### Sheets that contain tin: electron affinity and ionisation energy

I calculated the electron affinity and ionisation energy of 9 sheets that contain tin with LDA in PySCF, and the table below lists the results. Before these calculations I relaxed the structures with rev-vdW-DF2.

```
crystal                       form  electron affinity (eV)  ionisation energy (eV)
SnSe                      2 layers                    3.95                    4.68
SnO                       2 layers                    3.74                    4.86
GeSnS2                single layer                    4.04                    4.99
SnSb2Te4   turned 180°, Te over Te                    4.54                    5.10
SnBiSbTe4             single layer                    4.55                    5.24
Sn2AsBr                   2 layers                    5.15                    5.52
SnPbO2                    2 layers                    3.97                    5.55
GeSnO2                single layer                    4.08                    5.68
PtSn3Se8              single layer                    5.16                    6.05
```

PtSn3Se8 has the highest ionisation energy in the table, 6.05 eV, and SnSe the lowest, 4.68 eV. On the whole, the electron affinity is larger where the ionisation energy is higher. SnPbO2 does not fit this: its ionisation energy is higher than that of SnSb2Te4 (5.55 eV against 5.10 eV), yet its electron affinity is smaller (3.97 eV against 4.54 eV).